For 9 crystals that contain oxygen, the volume per atom, band gap and effective electron mass given here were obtained from calculations with r2SCAN, performed in VASP 6.6.1.

```json
[
  {"crystal": "Sr2Ca2As2O", "structure": "I4/mmm", "volume per atom (Å³)": 25.788, "band gap (eV)": 1.617, "electron mass (mₑ)": 0.332},
  {"crystal": "ZnAgSbO4", "structure": "I-4", "volume per atom (Å³)": 16.184, "band gap (eV)": 0.636, "electron mass (mₑ)": 0.287},
  {"crystal": "Cd2SnO4", "structure": "Imma", "volume per atom (Å³)": 14.136, "band gap (eV)": 0.800, "electron mass (mₑ)": 0.199},
  {"crystal": "Ca2ZrSnO6", "structure": "I4/m", "volume per atom (Å³)": 12.924, "band gap (eV)": 4.864, "electron mass (mₑ)": 0.592},
  {"crystal": "Na2ZnSiO4", "structure": "C222_1", "volume per atom (Å³)": 12.621, "band gap (eV)": 3.840, "electron mass (mₑ)": 0.435},
  {"crystal": "Mg2GeSn2O8", "structure": "C2/m", "volume per atom (Å³)": 12.406, "band gap (eV)": 2.439, "electron mass (mₑ)": 0.309},
  {"crystal": "CdAgHCO3", "structure": "P-6m2", "volume per atom (Å³)": 12.141, "band gap (eV)": 2.253, "electron mass (mₑ)": 0.380},
  {"crystal": "Li2TiTeO6", "structure": "R3", "volume per atom (Å³)": 9.835, "band gap (eV)": 2.936, "electron mass (mₑ)": 0.973},
  {"crystal": "Al2O3", "structure": "Pna2_1", "volume per atom (Å³)": 8.966, "band gap (eV)": 6.009, "electron mass (mₑ)": 0.390}
]
```

The table shows a tendency for the volume per atom to decrease as the band gap increases, such that crystals with a larger band gap mostly have a smaller volume per atom. A counterexample is provided by Ca2ZrSnO6 and CdAgHCO3. With a band gap of 4.864 eV, Ca2ZrSnO6 exceeds the 2.253 eV of CdAgHCO3 in this respect, yet its volume per atom is larger: 12.924 Å³, as opposed to 12.141 Å³ for CdAgHCO3. Among the crystals in the table, Sr2Ca2As2O has the largest volume per atom, at 25.788 Å³, and Al2O3 has the smallest volume per atom, at 8.966 Å³.